**Results for crystals of space group Pm-3m: mean nearest-neighbour distance and band gap**

The table below lists 10 crystals of space group Pm-3m with their mean nearest-neighbour distance and band gap. All values were calculated with PBE in CP2K 2026.2.

| crystal | mean nearest-neighbour distance (Å) | band gap (eV) |
|---|---|---|
| Ca4Se3S | 2.96 | 2.34 |
| Al3InN4 | 2.15 | 1.80 |
| Sr4Te3O | 3.25 | 1.31 |
| Ga3AlN4 | 2.12 | 0.56 |
| K3AuO | 2.89 | 0.55 |
| Sn3PbTe4 | 3.23 | 0.00 |
| Hf3InN4 | 2.30 | 0.00 |
| Ti4C3N | 2.16 | 0.00 |
| Ti3InN4 | 2.20 | 0.00 |
| Zr3InN4 | 2.33 | 0.00 |

Although Al3InN4 and Ti4C3N are close in mean nearest-neighbour distance, at 2.15 Å and 2.16 Å, their band gap is quite different (1.80 eV and 0.00 eV). There is no clear connection between the mean nearest-neighbour distance and the band gap of these crystals.